We calculate the band gap and ionisation energy of 11 films with (001) faces with PBE, using GPAW 26.7.0, and collect the results in the table below.

| crystal | crystal structure | film | band gap (eV) | ionisation energy (eV) |
|---|---|---|---|---|
| CsCl(001) | – | 11 Å, Cs at the surface | 4.62 | 5.8 |
| HfO2(001) | P2_1/c | 10.5 Å | 4.29 | 7.2 |
| Cs2CdF4(001) | I4/mmm | 22.3 Å | 3.97 | 5.5 |
| MgSiO3(001) | – | 7 Å, O at the surface | 3.28 | 6.7 |
| NaBiSe2(001) | Fd-3m | 6.0 Å | 1.65 | 4.9 |
| CsBSe3(001) | P2_1/c | 12.2 Å | 1.56 | 4.5 |
| Ge(001) | P4_32_12 | 7.1 Å, H-capped | 1.44 | 5.2 |
| KSbSe2(001) | P2/c | 12.5 Å | 1.08 | 4.9 |
| ZnAs(001) | Pbca | 3.8 Å | 1.04 | 4.7 |
| SnSe(001) | rock salt | 6.0 Å | 0.73 | 4.2 |
| In2AsP(001) | P2_13 | 11.1 Å | 0.51 | 4.9 |

The band gap mostly increases along with the ionisation energy: a higher ionisation energy usually comes with a larger band gap. The tendency does not hold for In2AsP(001) and CsBSe3(001). With an ionisation energy of 4.9 eV, In2AsP(001) exceeds CsBSe3(001) (4.5 eV) in this respect, but its band gap of 0.51 eV is smaller than that of CsBSe3(001), which is 1.56 eV.

The 4 crystals that contain selenium have a mean ionisation energy of 4.6 eV, and the others one of 5.7 eV. The highest ionisation energy belongs to HfO2(001), with 7.2 eV. At the other end, the ionisation energy of SnSe(001) is lowest, with 4.2 eV.